**Calculated density and mean nearest-neighbour distance for crystals that contain niobium**

Below you'll find density and mean nearest-neighbour distance of 12 crystals that contain niobium, as calculated with RPBE in VASP. Mean atomic mass in the table comes from the formula, not from the calculations.

| crystal | structure | density (g/cm³) | mean atomic mass (u) | mean nearest-neighbour distance (Å) |
|---|---|---|---|---|
| KNbO3 | cubic perovskite | 4.5 | 36.00 | 2.197 |
| Cs2TaNbS6 | Fm-3m | 4.9 | 73.20 | 2.696 |
| NbO2 | rutile | 5.5 | 41.63 | 2.061 |
| Nb2Si2CN | P4mm | 6.3 | 44.67 | 2.080 |
| ZrNb2V3N6 | P3m1 | 7.0 | 42.83 | 2.156 |
| TaNbP2 | P-6 | 7.5 | 83.95 | 2.461 |
| Nb4Ru2CN | P-3m1 | 8.8 | 74.97 | 2.341 |
| HfNb3 | P-6m2 | 9.6 | 114.30 | 2.970 |
| Ta3NbV2N6 | P3 | 10.2 | 68.47 | 2.054 |
| TaNbN2 | P-6 | 10.6 | 75.47 | 2.098 |
| Ta3NbN4 | C2 | 12.9 | 86.47 | 2.234 |
| NbW | Cmmm | 13.4 | 138.37 | 2.810 |

By and large, the mean atomic mass is higher for crystals whose mean nearest-neighbour distance is larger. An exception shows up with KNbO3, whose mean nearest-neighbour distance of 2.197 Å is larger than that of Ta3NbV2N6 (2.054 Å). Its mean atomic mass, 36.00 u, is nonetheless lower than the 68.47 u of Ta3NbV2N6. For Ta3NbV2N6 the mean nearest-neighbour distance is 2.054 Å, the smallest in the set, whereas HfNb3 reaches 2.970 Å, the largest.